# Ionisation energy, minimum direct gap and electron affinity of films with (001) faces

In this section we compare 13 films with (001) faces. With HSE06@PBE in GPAW, we calculate their ionisation energy, minimum direct gap and electron affinity, which the table lists. For the geometry, we rely on a prior relaxation with PBE.

| crystal | crystal structure | film | ionisation energy (eV) | minimum direct gap (eV) | electron affinity (eV) |
|---|---|---|---|---|---|
| ZnSn2O5(001) | Cmcm | 10.4 Å | 8.01 | 2.317 | 5.801 |
| ZrGeO4(001) | I4_1/a | 8.0 Å | 8.81 | 5.596 | 3.320 |
| MgC2(001) | I4/mmm | 11.3 Å | 7.65 | 3.921 | 3.990 |
| NaF(001) | rock salt | 7.0 Å | 8.60 | 7.608 | 0.995 |
| SiGe4(001) | C2/m | 5.5 Å, H-capped | 5.58 | 2.757 | 2.829 |
| SnO2(001) | rutile | 9.7 Å | 7.88 | 2.017 | 5.863 |
| PbSeO3(001) | P2_1/m | 12.8 Å | 6.75 | 4.455 | 2.303 |
| Si2Ge(001) | C2/m | 22.5 Å, H-capped | 4.68 | 1.165 | 3.519 |
| CaSe(001) | rock salt | 14.9 Å | 5.39 | 3.327 | 2.066 |
| ZrSO(001) | P2_13 | 11.5 Å | 5.54 | 3.237 | 2.303 |
| HfO2(001) | – | 8 Å, Hf at the surface | 6.47 | 4.837 | 1.694 |
| Si3Ge(001) | P2/m | 13.5 Å, H-capped | 4.78 | 1.333 | 3.449 |
| CaWO4(001) | I4_1/a | 5.8 Å | 8.78 | 6.115 | 2.669 |

Most crystals follow one pattern here: the higher the ionisation energy, the larger the minimum direct gap. ZnSn2O5(001) does not follow this trend. Its ionisation energy is higher than that of HfO2(001) (8.01 eV against 6.47 eV), but its minimum direct gap is smaller (2.317 eV against 4.837 eV). SnO2(001) and CaSe(001) also break the trend. The ionisation energy of SnO2(001) is higher (7.88 eV versus 5.39 eV), yet SnO2(001) has a smaller minimum direct gap, 2.017 eV against 3.327 eV. Taking the 3 crystals that contain silicon as one group, we obtain a mean minimum direct gap of 1.752 eV. The other crystals give 4.343 eV.